Using VASP, the band gaps of the 11 crystals that contain chlorine collected in this table were computed with r2SCAN. For every crystal, the structure entering these calculations had first been relaxed with PBE. The mean atomic mass is not a calculated result but follows directly from the chemical formula.

| crystal | structure | mean atomic mass (u) | band gap (eV) |
|---|---|---|---|
| CsGeI2Cl | Pmmm | 99 | 2.04 |
| Cs2HfWCl6 | P-3m1 | 84 | 0.53 |
| CsRb3ICl3 | Pm-3m | 78 | 4.94 |
| Cs4TaBiCl12 | P-3m1 | 75 | 1.60 |
| Cs4NbBiCl12 | P-3m1 | 70 | 1.01 |
| CuAgCl2 | P3m1 | 61 | 0.58 |
| Co2NCl | P3m1 | 42 | 0.00 |
| Mg2AsCl | R3m | 40 | 0.32 |
| LiCuCl2 | P3m1 | 35 | 1.80 |
| K2ClF | Pma2 | 33 | 5.68 |
| K2HCl | P4/mbm | 29 | 3.89 |

Within this set, the band gap does not follow the mean atomic mass in any obvious way. Across the table, the band gap ranges from 0.00 eV for Co2NCl to 5.68 eV for K2ClF. Whether each of these crystals can actually be made is not shown by such calculations. Some are known only on paper.